# Results for films that contain aluminium: mean nearest-neighbour distance and surface energy

The following 9 films that contain aluminium were calculated with PET-MAD-S 1.6. The program was UPET. The table shows their mean nearest-neighbour distance and surface energy.

```
crystal            crystal structure    film  mean nearest-neighbour distance (Å)  surface energy (J/m²)
AlInAs2(11-20)                   R3m   6.3 Å                                2.485                    0.7
ScAlN2(11-20)                   R-3m   7.6 Å                                2.007                    3.1
Al2GaIn2P5(11-20)                R3m   4.0 Å                                2.335                    0.7
NaAlSi(100)                   P4/nmm   8.2 Å                                2.689                    0.7
Al5As4P(100)                    Imm2   8.0 Å                                2.398                    0.9
MgAl2(10-11)                   P-3m1  10.1 Å                                2.829                    0.8
AlIn2As3(010)                   Imm2  18.9 Å                                2.519                    0.6
InAlN2(110)                    I-42d   6.6 Å                                1.896                    1.9
Al3GaP4(010)                      Cm   5.8 Å                                2.324                    0.9
```

The surface energy and the mean nearest-neighbour distance tend to move in opposite directions. Where the surface energy is higher, the mean nearest-neighbour distance is mostly smaller. MgAl2(10-11) is an exception. Its surface energy is higher than that of AlInAs2(11-20) (0.8 J/m² against 0.7 J/m²). Yet its mean nearest-neighbour distance, 2.829 Å, is larger than that of AlInAs2(11-20), 2.485 Å.